### Crystals of four elements compared by Poisson's ratio and refractive index

We calculate the Poisson's ratio and refractive index of 11 crystals of four elements. We use PBEsol and run the calculations in the unnamed plane-wave code. The table below shows the results.

| crystal | Poisson's ratio | long-wavelength refractive index |
|---|---|---|
| Zn2GeSnO6 (R3) | 0.370 | 2.2 |
| Zn2GaIn3O8 (R-3m) | 0.319 | 2.2 |
| Cs2LiLaF6 (Fm-3m) | 0.352 | 1.6 |
| Al5GaAs3P3 (P3m1) | 0.267 | 3.1 |
| Mg2Zn2CdS5 (I-4m2) | 0.344 | 2.3 |
| ZnBeGe2N4 (I-4) | 0.244 | 2.4 |
| Li3AlGa2O6 (P-31m) | 0.298 | 1.9 |
| Ag2AsPN4 (I-4) | 0.341 | 2.6 |
| Al2Ga2SnO8 (C2/m) | 0.301 | 1.9 |
| Y2TaNbO8 (C2) | 0.302 | 2.2 |
| ZnAg2SiS4 (Pmn2_1) | 0.358 | 2.6 |

ZnBeGe2N4 shows the lowest Poisson's ratio, 0.244. Zn2GeSnO6 shows the highest, 0.370. We find no clear link between the Poisson's ratio and the refractive index in these crystals. The 3 crystals that contain aluminium have a mean Poisson's ratio of 0.289. The others have a mean of 0.329.